Results for point defects in crystals that contain sulfur: maximum gap near the Fermi level and distance to the site's neighbours

What follows is a table of 8 point defects in crystals that contain sulfur together with their maximum gap near the Fermi level and distance to the site's neighbours, each value calculated with N12 in VASP.

```
crystal     crystal structure                      defect  max. gap near the Fermi level (eV)  mean distance to neighbours (Å)
Cu2GeSe2S              Cmc2_1   P-doped, cell of 36 atoms                                0.28                           2.2607
SnS2                    Fd-3m   I-doped, cell of 48 atoms                                1.27                           2.9964
AlCu2BS4                  I-4  Sn-doped, cell of 32 atoms                                0.92                           2.5279
Ag3PS4                 Pmn2_1  Sb-doped, cell of 32 atoms                                0.83                           2.5111
CuInS2                  P-4m2  Br-doped, cell of 32 atoms                                0.28                           2.7938
Cu2HgGeS4               I-42m  Ag-doped, cell of 32 atoms                                0.53                           2.4965
ZnCd5Se2S4                 Cm  Br-doped, cell of 24 atoms                                1.04                           2.8381
CdS               zinc blende  Fe-doped, cell of 32 atoms                                0.79                           2.3069
```

Of the crystals in the table, I-doped SnS2 has the largest distance to the site's neighbours, at 2.9964 Å, and P-doped Cu2GeSe2S the smallest distance to the site's neighbours, at 2.2607 Å. As a broad tendency, the crystals with a larger distance to the site's neighbours are also the ones with a larger maximum gap near the Fermi level, though not in every case. One exception is Br-doped CuInS2 compared with Fe-doped CdS. Although the distance to the site's neighbours of Br-doped CuInS2 is larger, at 2.7938 Å against 2.3069 Å, its maximum gap near the Fermi level of 0.28 eV is smaller than the 0.79 eV of Fe-doped CdS.